This table holds the surface energy and density of states near the Fermi level of 10 films with (110) faces. All values were computed in VASP at the PBEsol level.

```
crystal	crystal structure	film	surface energy (J/m²)	DOS within 0.2 eV of the Fermi level (states/eV per atom)
Zr4TaC5(110)	I4/mmm	9.2 Å	1.7	0.20
Li3Au(110)	Fm-3m	13.2 Å	0.7	0.35
ZrTiSi4(110)	F222	4.3 Å	2.0	0.44
RuO2(110)	I4_1/amd	6.7 Å	1.7	0.90
ZnCoRuGe(110)	F-43m	8.2 Å	1.8	0.92
Fe4CoPt5(110)	P4/mmm	3.8 Å	2.5	1.03
Fe2CoNi2(110)	I4mm	3.5 Å	2.7	1.16
Ta2AlCu(110)	Pmmm	4.6 Å	2.2	1.17
Hf2Au(110)	I4/mmm	6.8 Å	2.1	1.50
Ti(110)	fcc	8.6 Å	2.0	1.51
```

On the whole, the density of states near the Fermi level rises with the surface energy: where the surface energy is higher, the density of states near the Fermi level tends to be higher too. Compare Fe4CoPt5(110) and Ti(110): the surface energy is 2.5 J/m² for Fe4CoPt5(110) and 2.0 J/m² for Ti(110), while the density of states near the Fermi level is 1.03 states/eV per atom and 1.51 states/eV per atom. So here the higher surface energy goes with the lower density of states near the Fermi level. Fe2CoNi2(110) and Hf2Au(110) likewise do not follow the pattern. Fe2CoNi2(110) has a higher surface energy than Hf2Au(110) (2.7 J/m² and 2.1 J/m²), while its density of states near the Fermi level is lower, at 1.16 states/eV per atom for Fe2CoNi2(110) and 1.50 states/eV per atom for Hf2Au(110). No crystal here has a surface energy above that of Fe2CoNi2(110), which is 2.7 J/m², and none has one below that of Li3Au(110), which is 0.7 J/m². Split by whether they contain cobalt, the crystals give mean surface energies of 2.3 J/m² (the 3 that do) and 1.8 J/m² (the rest).